We calculated lattice parameter a and bulk modulus for 6 crystals of space group I4/mmm with LDA in the unnamed plane-wave code, and the results are collected in the table below.

| crystal | a (Å) | bulk modulus (GPa) |
|---|---|---|
| Ti2Ag | 2.847 | 135 |
| ZrAu2 | 3.517 | 179 |
| TiH2 | 3.149 | 157 |
| SrO2 | 3.475 | 100 |
| LaC2 | 3.860 | 105 |
| MoGe2 | 3.276 | 188 |

The highest bulk modulus in the table belongs to MoGe2, at 188 GPa, and the lowest to SrO2, at 100 GPa. We could not find any clear link between lattice parameter a and bulk modulus in these results.